# Calculated band gap and mean nearest-neighbour distance of crystals of space group Cc

Each of the 6 crystals of space group Cc below is given with its band gap and mean nearest-neighbour distance. These were calculated with r2SCAN in the unnamed plane-wave code.

| crystal | band gap (eV) | mean nearest-neighbour distance (Å) |
|---|---|---|
| LaPd3I2N2 | 0.000 | 2.2125 |
| CdAg2SnTe3S | 0.179 | 2.6216 |
| Cs3La3Si2I4 | 0.764 | 3.2466 |
| Cs3La3Si2Br4 | 0.880 | 3.1398 |
| Cs3La3Si2Cl4 | 0.881 | 3.0616 |
| SiSnN2O | 2.834 | 1.7320 |

In this table, the band gap does not clearly track the mean nearest-neighbour distance. Cs3La3Si2I4 has the largest mean nearest-neighbour distance in the table, 3.2466 Å. SiSnN2O has the smallest mean nearest-neighbour distance, 1.7320 Å. Along Cs3La3Si2Cl4 3.0616 Å, Cs3La3Si2Br4 3.1398 Å, Cs3La3Si2I4 3.2466 Å, one element is replaced by the next one down its group. The mean nearest-neighbour distance goes up each time.